We consider 6 crystals of space group P6_3mc that contain nitrogen. Their volume per atom and maximum zone-centre phonon frequency without LO shift, given in the table, are results of SevenNet-l3i5 calculations carried out in SevenNet. The mean atomic mass is given for reference. It is determined by the formula rather than by the calculations. It should be borne in mind that calculations of this kind do not show whether all of these crystals can be made. Some of them exist only on paper.

| crystal | volume per atom (Å³) | max. phonon at Γ, no LO shift (cm⁻¹) | mean atomic mass (u) |
|---|---|---|---|
| CrRuCN | 9.7 | 673.13 | 45 |
| AlNO4 | 15.3 | 1190.42 | 17 |
| TaRuCN | 12.0 | 625.96 | 77 |
| RuWCN | 10.4 | 897.28 | 78 |
| VRuCN | 9.7 | 923.07 | 45 |
| RuMoCN | 10.8 | 623.41 | 56 |

No consistent connection between the volume per atom and the mean atomic mass can be discerned in these data.